Computed effective hole mass and minimum direct gap for crystals that contain tin

We calculated the effective hole mass and minimum direct gap of 7 crystals that contain tin with PBE, using SIESTA, and collect the results here. Structure relaxation had been done separately, with r2SCAN. The mean atomic mass is not a result of the calculations. It follows directly from the formula.

| crystal | hole mass (mₑ) | minimum direct gap (eV) | mean atomic mass (u) |
|---|---|---|---|
| HfSnSO2 (P4/mmm) | 0.12 | 0.708 | 72 |
| Ti3SnPb2O9 (P-3m1) | 0.42 | 1.371 | 55 |
| HfSn5N8 (I-4) | 0.43 | 0.408 | 63 |
| Hf3SnPb2O9 (P-3m1) | 0.48 | 2.192 | 81 |
| Zr3SnPb2O9 (P-3m1) | 0.50 | 2.245 | 63 |
| ZrHfSn2O6 (P4mm) | 0.53 | 2.095 | 60 |
| Si2GeSnO8 (Pmmm) | 1.44 | 2.239 | 31 |

Of all the crystals listed, Si2GeSnO8 has the largest effective hole mass (1.44 mₑ) and HfSnSO2 the smallest (0.12 mₑ). As a rule, the effective hole mass is larger where the minimum direct gap is larger, with some exceptions.

One exception is HfSnSO2, with a minimum direct gap of 0.708 eV and an effective hole mass of 0.12 mₑ, compared with HfSn5N8, with a minimum direct gap of 0.408 eV and an effective hole mass of 0.43 mₑ. Its minimum direct gap is larger, but its effective hole mass is smaller. The minimum direct gap of Zr3SnPb2O9 (2.245 eV) is close to that of Si2GeSnO8 (2.239 eV), yet their effective hole mass differs clearly, at 0.50 mₑ and 1.44 mₑ.